Computed mean nearest-neighbour distance, net spin moment per atom, density and degree of spin polarisation near the Fermi level of selected crystals of space group P4/mmm

The table lists the mean nearest-neighbour distance, net spin moment per atom, density and degree of spin polarisation near the Fermi level of 7 crystals of space group P4/mmm, calculated with PBEsol in GPAW.

```
crystal,mean nearest-neighbour distance (Å),net moment per atom (μB),density (g/cm³),degree of spin polarisation (%)
CaFeO2,2.0443,0.71,4.653,57.80
NiCu2Ru,2.5110,0.39,10.065,45.25
FePdPt2,2.7220,1.08,16.054,41.85
MnFe2NiPt2,2.5798,1.75,13.149,34.89
Zn2CrFe,2.5405,1.27,7.761,30.31
Sr2RuSnO6,2.1395,0.00,6.468,13.92
MnFe6Ni,2.4293,1.96,8.431,2.49
```

Crystals with a larger mean nearest-neighbour distance mostly also have a higher density. One exception is Zn2CrFe. Its mean nearest-neighbour distance is larger than that of NiCu2Ru (2.5405 Å against 2.5110 Å), but its density, 7.761 g/cm³, is lower than that of NiCu2Ru, 10.065 g/cm³. The mean nearest-neighbour distance is largest for FePdPt2 (2.7220 Å) and smallest for CaFeO2 (2.0443 Å).